We calculated the minimum direct gaps of 7 crystals that contain strontium with PW91, running the calculations in SIESTA. The table gathers the results. The structures used here were relaxed beforehand with PBE, another method. Note the difference in origin: the mean atomic mass follows from the formula, not from the calculations.

| crystal | structure | mean atomic mass (u) | minimum direct gap (eV) |
|---|---|---|---|
| SrCaTeS | R3m | 72 | 2.460 |
| BaSrTi2O6 | Fm-3m | 42 | 1.737 |
| Sr2TiSnO6 | P4/m | 44 | 2.850 |
| SrZrO3 | I4/mcm | 45 | 3.629 |
| BaSrZr2O6 | Fm-3m | 50 | 3.126 |
| SrHfAl2O6 | Imm2 | 42 | 4.053 |
| Sr2HfSnO6 | P4/m | 57 | 3.565 |

Scanning the minimum direct gap column, you will find the largest value for SrHfAl2O6, at 4.053 eV, and the smallest for BaSrTi2O6, at 1.737 eV. The minimum direct gap and the mean atomic mass do not follow each other in any clear way across these crystals.